Results for crystals of space group P3m1, formation energy, density of states near the Fermi level, density and volume per atom

The table lists 10 crystals of space group P3m1. For each, the formation energy, density of states near the Fermi level, density and volume per atom come from PBE+D3(BJ) calculations run in VASP 6.6.1.

| crystal | formation energy (eV/atom) | DOS within 0.2 eV of the Fermi level (states/eV per atom) | density (g/cm³) | volume per atom (Å³) |
|---|---|---|---|---|
| TiMo2Se3S3 | -0.9282 | 0.2 | 5.66 | 18.67 |
| HfNbTe2Se2 | -0.7598 | 0.7 | 7.63 | 24.84 |
| ZrWTeSe3 | -0.6759 | 0.5 | 7.82 | 22.64 |
| TaSbS4 | -0.6298 | 0.5 | 5.72 | 20.84 |
| TaMoTe3S | -0.4936 | 0.6 | 8.26 | 23.17 |
| VWTe2Se2 | -0.3885 | 0.3 | 8.27 | 21.69 |
| NbPtTe2Se2 | -0.3213 | 0.6 | 8.51 | 22.79 |
| AuBiTe2 | 0.0877 | 0.3 | 8.41 | 32.62 |
| In2B2PN3 | 0.2888 | 0.3 | 5.13 | 13.12 |
| SbAsPN | 0.6260 | 0.3 | 4.96 | 20.24 |

As a tendency, a higher density goes with a larger volume per atom. VWTe2Se2 and HfNbTe2Se2 go against this. The density of VWTe2Se2 is higher (8.27 g/cm³ against 7.63 g/cm³), but its volume per atom is smaller (21.69 Å³ against 24.84 Å³).

Dividing the mean atomic mass (in u) by the volume per atom (in Å³) and multiplying by 1.6605 gives the density in g/cm³. For VWTe2Se2 and AuBiTe2, the density hardly differs (8.27 g/cm³, 8.41 g/cm³), while the volume per atom does (21.69 Å³, 32.62 Å³).